## Calculated c-axis lattice thermal conductivity at 300 K, lattice parameter a and band gap of crystals of space group P6_3mc

For this screening we calculated the c-axis lattice thermal conductivity at 300 K, lattice parameter a and band gap of 6 crystals of space group P6_3mc using r2SCAN as implemented in VASP 6.6.1, and the results are collected in the table.

| crystal | c-axis lattice thermal conductivity at 300 K (W/(m K)) | a (Å) | band gap (eV) |
|---|---|---|---|
| LiCdSb | 2 | 4.6823 | 0.5 |
| LiZnSb | 2 | 4.4184 | 0.8 |
| CaAlBiO | 3 | 4.1897 | 1.2 |
| CaAlSbO | 3 | 4.1261 | 1.7 |
| CaAlAsO | 7 | 3.8998 | 2.5 |
| CaAlPO | 10 | 3.8059 | 2.7 |

For the 3 entries that contain antimony, the mean c-axis lattice thermal conductivity at 300 K comes to 2 W/(m K), while the remaining crystals average 7 W/(m K). The c-axis lattice thermal conductivity at 300 K and the band gap follow each other fairly well. A higher c-axis lattice thermal conductivity at 300 K usually means a larger band gap.